**Calculated band gaps across crystals that contain selenium**

Here are 14 crystals that contain selenium with their band gaps. None of these numbers were measured. They come from HSE06 calculations run in PySCF. The atom positions and cell shapes come from an earlier relaxation with PBEsol. Unlike the other values, the mean atomic mass is fixed by the formula alone.

```
crystal       structure  band gap (eV)  mean atomic mass (u)
HgSe           wurtzite           0.00                   140
Hg4Te3Se          P-43m           0.00                   158
ZnHgSe2          P6_3mc           0.47                   106
Cd4TeSeS2          P3m1           0.53                    90
Sn4TeSeS2            Pm           0.61                    93
Cd3HgSe4             Cm           0.81                   107
HgPbSeS            P3m1           1.03                   130
CdSe        zinc blende           1.23                    96
VCu3Se2S2          Cmm2           1.87                    58
Zn3TeSeS           Imm2           1.90                    72
Ba4Te3Se          Pm-3m           2.11                   126
Zn4Se3S           P-4m2           2.33                    66
K2Se       antifluorite           2.99                    52
Li2Se      antifluorite           4.19                    31
```

- 5 crystals in the table contain mercury. Their mean band gap is 0.46 eV. For the rest, it is 1.97 eV.
- There is a clear trend. A larger band gap tends to come with a lower mean atomic mass. A few crystals may break it.
- Not every crystal fits. Ba4Te3Se has a larger band gap than Cd4TeSeS2, 2.11 eV against 0.53 eV. Yet its mean atomic mass is higher, 126 u against 90 u.
- HgPbSeS and ZnHgSe2 also go against the trend. HgPbSeS has the larger band gap, 1.03 eV against 0.47 eV. Yet its mean atomic mass is higher, at 130 u against 106 u.